# Crystals that contain arsenic: volume per atom, net spin moment per atom and density of states near the Fermi level

For a first look at crystals that contain arsenic, the table shows the volume per atom, net spin moment per atom and density of states near the Fermi level of 6 of them, as calculated with PBEsol in VASP.

```
crystal             volume per atom (Å³)  net moment per atom (μB)  DOS within 0.2 eV of the Fermi level (states/eV per atom)
ZnCo2As (Heusler)                 11.632                      0.32                                                       0.47
CrNiAs2 (P-3m1)                   14.336                      0.42                                                       0.78
CrAs (NiAs type)                  15.316                      1.12                                                       0.61
CrWAsO (P4/nmm)                   16.933                      0.00                                                       0.29
MnAs (zinc blende)                20.886                      1.66                                                       0.81
SmAsSe (P4/nmm)                   22.418                      1.70                                                       2.76
```

Crystals with a larger volume per atom mostly have a larger net spin moment per atom as well. CrWAsO and CrNiAs2 go against this. With 16.933 Å³, CrWAsO has the larger volume per atom (for CrNiAs2 it is 14.336 Å³), but the net spin moment per atom of CrWAsO, 0.00 μB, is smaller than that of CrNiAs2, 0.42 μB. The volume per atom runs from 11.632 Å³ for ZnCo2As up to 22.418 Å³ for SmAsSe.